# The minimum direct gap and effective hole mass of crystals of three elements

For 11 crystals of three elements, the minimum direct gap and effective hole mass were calculated with LAK in VASP 6.6.1. The values are collected in the following table. The crystal structures used in these calculations had previously been relaxed with PBE+D3(BJ). The mean atomic mass in the table is not a calculated result but follows directly from the chemical formula.

| crystal | mean atomic mass (u) | minimum direct gap (eV) | hole mass (mₑ) |
|---|---|---|---|
| AlB7P8 (Imm2) | 22 | 0.80 | 0.4 |
| SiSn3Se8 (P-3m1) | 85 | 1.24 | 0.7 |
| Sn3Se5S (R3) | 87 | 1.31 | 0.6 |
| In2SeS (P-3m1) | 85 | 1.34 | 0.3 |
| In2SeS (C2/m) | 85 | 1.38 | 0.4 |
| Mo2SeS3 (P3m1) | 61 | 1.42 | 0.7 |
| W3MoSe8 (P-6m2) | 107 | 1.42 | 0.8 |
| MoSeS (R3m) | 69 | 1.82 | 0.7 |
| WSeS (R3m) | 98 | 2.01 | 0.6 |
| MgGeO2 (P4mm) | 32 | 2.42 | 1.3 |
| SiPbCl6 (C2) | 56 | 4.22 | 2.2 |

The minimum direct gap and the effective hole mass tend to rise together: where the minimum direct gap is larger, the effective hole mass is mostly larger too. One counterexample is In2SeS (C2/m), whose minimum direct gap of 1.38 eV is larger than that of SiSn3Se8 (1.24 eV). Its effective hole mass of 0.4 mₑ is nevertheless smaller than the 0.7 mₑ found for SiSn3Se8. Likewise, WSeS has a larger minimum direct gap than Mo2SeS3 (2.01 eV versus 1.42 eV), while its effective hole mass is smaller, at 0.6 mₑ against 0.7 mₑ. Averaged over the 8 crystals that contain selenium, the effective hole mass is 0.6 mₑ. For the remaining crystals the mean is 1.3 mₑ.